### Crystals that contain zinc compared by volume per atom and formation energy

For 10 crystals that contain zinc, the table gives volume per atom and formation energy. The values come from PBE calculations that I run in GPAW. Unlike the other columns, the mean atomic mass follows directly from the formula.

```
crystal             mean atomic mass (u)  volume per atom (Å³)  formation energy (eV/atom)
ZnGeO3 (C2/c)                      37.20                12.522                      -1.513
Ca3ZnF8 (Cmmm)                     28.13                13.158                      -3.443
Zn4Cr3Cu (Im-3m)                   60.13                14.061                       0.171
Li2ZnSi3 (P3m1)                    27.25                15.731                      -0.122
ZnCd2Ag4Pd (R-3m)                 103.51                17.747                      -0.080
ZnGa2S4 (Aem2)                     47.58                21.832                      -0.726
Zn5CdSe3S3 (P3m1)                  64.37                22.750                      -0.724
CdZnS2 (Ima2)                      60.48                22.908                      -0.719
Zn2PbAsP (P4mm)                    88.77                24.056                      -0.029
Zn3Pb3Se4S2 (P4mm)                 99.81                24.916                      -0.391
```

The mean atomic mass and the volume per atom mostly go together. A higher mean atomic mass usually comes with a larger volume per atom. Against this tendency, ZnCd2Ag4Pd has a higher mean atomic mass than CdZnS2 (103.51 u against 60.48 u) and yet a smaller volume per atom (17.747 Å³ against 22.908 Å³).

ZnGeO3 has the smallest volume per atom, 12.522 Å³, and Zn3Pb3Se4S2 the largest, 24.916 Å³. Zn4Cr3Cu and CdZnS2 have nearly the same mean atomic mass, 60.13 u and 60.48 u, but their volume per atom differs clearly: 14.061 Å³ against 22.908 Å³.